Table of volume per atom, density and band gap for crystals of space group P-43m

For 10 crystals of space group P-43m, the volume per atom, density and band gap were calculated with LDA. The calculations were run in GPAW 26.7.0, and the results are collected in the table. The mean atomic mass column is obtained from the formula alone, not from the calculations.

| crystal | mean atomic mass (u) | volume per atom (Å³) | density (g/cm³) | band gap (eV) |
|---|---|---|---|---|
| Si7C | 26.08 | 16.913 | 2.560 | 0.00 |
| Si4GeC3 | 27.63 | 12.434 | 3.689 | 0.00 |
| Ge3As4 | 73.94 | 22.144 | 5.545 | 0.00 |
| Ga4C | 58.18 | 15.459 | 6.249 | 0.00 |
| Mg4Ni3AgSb4 | 72.35 | 18.417 | 6.523 | 0.00 |
| Ca4SiI4 | 77.33 | 39.741 | 3.231 | 0.48 |
| SiGe3C4 | 36.75 | 11.336 | 5.384 | 1.71 |
| Mg4Te3Se | 69.87 | 30.325 | 3.826 | 2.07 |
| Mg3ZnO4 | 25.29 | 11.432 | 3.673 | 2.84 |
| Hf3TiO8 | 59.28 | 10.316 | 9.542 | 3.44 |

A tendency can be seen for the volume per atom to be larger in crystals whose mean atomic mass is higher. An exception is found for Hf3TiO8 and Si7C: the mean atomic mass of Hf3TiO8 is higher (59.28 u against 26.08 u), yet its volume per atom is smaller (10.316 Å³ against 16.913 Å³).

Band gaps from LDA are, as a rule, smaller than those obtained in measurements.